For 16 point defects in crystals that contain carbon, we calculated the maximum shift of a host atom and density of states near the Fermi level with PBE, using Quantum ESPRESSO. The results are collected in the table below.

\begin{tabular}{lrrrr}
\hline
crystal & crystal structure & defect & max. shift of a host atom (Å) & DOS within 0.4 eV of the Fermi level (states/eV per atom) \\
\hline
ZrSiC2 & Pmc2\_1 & Si vacancy, cell of 31 atoms & 1.20 & 0.13 \\
Hf3CN2 & P-3m1 & Hf vacancy (next to 3 C and 3 N), +0.8\% biaxial strain in the (0001) plane, cell of 23 atoms & 0.13 & 0.16 \\
ZrTiC2 & R-3m & Ti-on-Zr antisite, cell of 28 atoms & 0.06 & 0.17 \\
Si2GeC & P-4m2 & Si-on-Ge antisite, −1\% biaxial strain in the (001) plane, cell of 32 atoms & 0.04 & 0.19 \\
Hf5CN4 & R-3m & Hf vacancy (site 3 of 3), cell of 29 atoms & 0.12 & 0.24 \\
HfC & I4/mmm & Hf vacancy, −0.8\% biaxial strain in the (001) plane, cell of 31 atoms & 0.10 & 0.25 \\
TiTa2Nb2C5 & Cm & Nb vacancy (site 2 of 2), cell of 29 atoms & 0.11 & 0.28 \\
HfTa3C4 & R-3m & Hf vacancy, cell of 31 atoms & 0.07 & 0.28 \\
Hf3TaNb2C6 & P-3m1 & O interstitial, cell of 37 atoms & 0.30 & 0.29 \\
ZrHf2CN2 & I4/mmm & C vacancy, cell of 29 atoms & 0.11 & 0.30 \\
ZrTa2C3 & P-3m1 & C vacancy (next to 3 Ta and 3 Zr), cell of 23 atoms & 0.08 & 0.32 \\
TiTaCN & P4/mmm & Ti vacancy, cell of 31 atoms & 0.07 & 0.34 \\
Ta4C3 & R3m & Ta vacancy (site 1 of 4), cell of 27 atoms & 0.09 & 0.36 \\
Ta2Mo2CN3 & P3m1 & Ta vacancy (next to 6 N), cell of 31 atoms & 0.18 & 0.43 \\
Ti4ZnSiC2 & P-6m2 & Ti vacancy (site 2 of 2), cell of 31 atoms & 0.11 & 0.51 \\
TiNbAlC & P-3m1 & Ti vacancy, cell of 31 atoms & 0.09 & 0.52 \\
\hline
\end{tabular}

Of all the entries, the Si vacancy in ZrSiC2 reaches the largest maximum shift of a host atom (1.20 Å), while the Si-on-Ge antisite in Si2GeC has the smallest maximum shift of a host atom (0.04 Å). The density of states near the Fermi level and the maximum shift of a host atom vary largely independently of each other across the table.